Computed lattice thermal conductivity at 300 K and bulk modulus: crystals that contain gallium

For this exercise we took 9 crystals that contain gallium and calculated their lattice thermal conductivity at 300 K and bulk modulus with PBEsol, using GPAW. The results are in the table.

| crystal | structure | lattice thermal conductivity at 300 K (W/(m K)) | bulk modulus (GPa) |
|---|---|---|---|
| Ga3AlAs4 | P-43m | 28 | 71 |
| AlGa2As3 | I-4m2 | 29 | 71 |
| Al2GaAs3 | Imm2 | 39 | 72 |
| AlGa2Sb3 | I-4m2 | 29 | 53 |
| Al2GaAs3 | I-4m2 | 36 | 72 |
| GaAlAs2 | I-42d | 33 | 72 |
| AlGa3Sb4 | P-43m | 30 | 54 |
| GaAlAs2 | R3m | 34 | 72 |
| MgGa2Se4 | I-42m | 8 | 39 |

Next we compared the bulk modulus with the lattice thermal conductivity at 300 K. Crystals with a higher bulk modulus mostly had a higher lattice thermal conductivity at 300 K as well, though not in every case. The trend did not hold for every pair. Ga3AlAs4 had the higher bulk modulus (71 GPa against 53 GPa), yet its lattice thermal conductivity at 300 K (28 W/(m K)) was lower than that of AlGa2Sb3 (29 W/(m K)). Of all the crystals, Al2GaAs3 (Imm2) had the highest lattice thermal conductivity at 300 K (39 W/(m K)), while MgGa2Se4 had the lowest (8 W/(m K)).